The following table contains 8 films with (11-20) faces. For each, the ionisation energy and mean nearest-neighbour distance were computed with PBE in GPAW.

| crystal | crystal structure | film | ionisation energy (eV) | mean nearest-neighbour distance (Å) |
|---|---|---|---|---|
| ZnCdO2(11-20) | R3m | 6.9 Å | 5.73 | 1.98 |
| CuAgBr2(11-20) | R3m | 6.3 Å | 5.59 | 2.46 |
| AlGa3SbAs3(11-20) | P3m1 | 4.1 Å | 5.43 | 2.46 |
| NaCr2AgSe4(11-20) | – | 8 Å, Ag at the surface | 4.90 | 2.52 |
| CuCl(11-20) | wurtzite | 3.8 Å | 4.86 | 2.24 |
| Si2Ge3Pb(11-20) | P3m1 | 8.3 Å | 4.62 | 2.48 |
| CaCd2P2(11-20) | P-3m1 | 8.6 Å | 4.35 | 2.67 |
| Rb6AsP(11-20) | P-6m2 | 6.1 Å | 1.98 | 3.46 |

- No crystal in the table exceeds the ionisation energy of ZnCdO2(11-20), which is 5.73 eV, and none falls below that of Rb6AsP(11-20), which is 1.98 eV.
- There is a general tendency for the mean nearest-neighbour distance to be smaller in crystals with a higher ionisation energy.
- One departure from the trend concerns CuAgBr2(11-20) and CuCl(11-20). With an ionisation energy of 5.59 eV, CuAgBr2(11-20) lies above CuCl(11-20) at 4.86 eV, but its mean nearest-neighbour distance, 2.46 Å, is larger than that of CuCl(11-20), 2.24 Å.